Calculations with GPAW at the LDA level have now been completed for 9 crystals of space group P3m1 that contain phosphorus, and the table gives their elastic constant C13 and Debye temperature.

```json
[
  {"crystal": "AlTlAsP", "C13 (GPa)": 37.85, "elastic Debye temperature (K)": 266.1},
  {"crystal": "In2AsP", "C13 (GPa)": 35.96, "elastic Debye temperature (K)": 267.9},
  {"crystal": "Al3SbP2", "C13 (GPa)": 40.74, "elastic Debye temperature (K)": 411.1},
  {"crystal": "Al3As2P", "C13 (GPa)": 42.86, "elastic Debye temperature (K)": 426.8},
  {"crystal": "GaAlP2", "C13 (GPa)": 45.72, "elastic Debye temperature (K)": 469.0},
  {"crystal": "Al3AsP2", "C13 (GPa)": 45.79, "elastic Debye temperature (K)": 475.8},
  {"crystal": "InBPN", "C13 (GPa)": 60.10, "elastic Debye temperature (K)": 548.1},
  {"crystal": "GaBP2", "C13 (GPa)": 47.50, "elastic Debye temperature (K)": 608.9},
  {"crystal": "B2PN", "C13 (GPa)": 68.80, "elastic Debye temperature (K)": 1250.5}
]
```

The highest Debye temperature in the table belongs to B2PN, at 1250.5 K, and the lowest to AlTlAsP, at 266.1 K. Where the Debye temperature is higher, the elastic constant C13 is usually higher too. Against this trend, In2AsP has a higher Debye temperature than AlTlAsP (267.9 K and 266.1 K), but its elastic constant C13 of 35.96 GPa is lower than the 37.85 GPa of AlTlAsP. Averaged over the 3 crystals that contain boron, the Debye temperature is 802.5 K, compared with 386.1 K for all others.